**Band gap and maximum atomic spin moment of crystals that contain chlorine**

I calculated the band gap and maximum atomic spin moment of 7 crystals that contain chlorine with HSE06, using the unnamed code, and collected the results in the table below. All structures come from an earlier relaxation with PBEsol, and I used them as they were. Unlike the other columns, the mean atomic mass needs no calculation beyond the formula.

| crystal | structure | band gap (eV) | max. spin moment of an atom (μB) | mean atomic mass (u) |
|---|---|---|---|---|
| Cs4MoPbCl12 | R-3m | 0.0 | 1.39 | 70.01 |
| NbCrAs2Cl2 | P2/m | 0.0 | 2.52 | 60.94 |
| K4MoPbCl12 | R-3m | 0.0 | 1.38 | 49.16 |
| Rb4MoPbCl12 | R-3m | 0.0 | 1.39 | 59.47 |
| ErBi2ClO4 | P4/mmm | 2.4 | 2.97 | 85.58 |
| K6MnCl8 | Fm-3m | 5.0 | 4.51 | 38.21 |
| Na6MnCl8 | Fm-3m | 5.2 | 4.49 | 31.77 |

The maximum atomic spin moment is largest for K6MnCl8, at 4.51 μB, and smallest for K4MoPbCl12, at 1.38 μB. As a rule, the maximum atomic spin moment is larger where the band gap is larger, though not in every case.

Compare Na6MnCl8 with K6MnCl8. With 5.2 eV against 5.0 eV, Na6MnCl8 has a larger band gap, yet its maximum atomic spin moment of 4.49 μB is smaller than the 4.51 μB of K6MnCl8. The 3 crystals that contain lead have a mean maximum atomic spin moment of 1.39 μB, the others one of 3.62 μB.